Listed below are 8 crystals that contain barium together with their minimum direct gaps, as calculated with revTPSS using VASP. All calculations start from structures relaxed beforehand with PBE. The mean atomic mass in the table is not a calculated result but follows directly from the chemical formula.

| crystal | structure | mean atomic mass (u) | minimum direct gap (eV) |
|---|---|---|---|
| Ba3ZnP2S | P4/mmm | 81.6 | 0.79 |
| BaSrSO | R3m | 68.3 | 2.50 |
| Ba2ZrHfO6 | P4/mmm | 64.0 | 3.55 |
| BaSr7Zn4S12 | Pm | 58.2 | 2.39 |
| BaCaSO | R3m | 56.4 | 2.64 |
| BaSrHfTiO6 | F-43m | 54.7 | 2.49 |
| Ba3Ti2SnO9 | P4/mmm | 51.4 | 2.02 |
| BaCaTi2O6 | Pmm2 | 36.9 | 2.84 |

No clear trend connects the minimum direct gap with the mean atomic mass among these crystals. The minimum direct gap ranges from 0.79 eV for Ba3ZnP2S to 3.55 eV for Ba2ZrHfO6.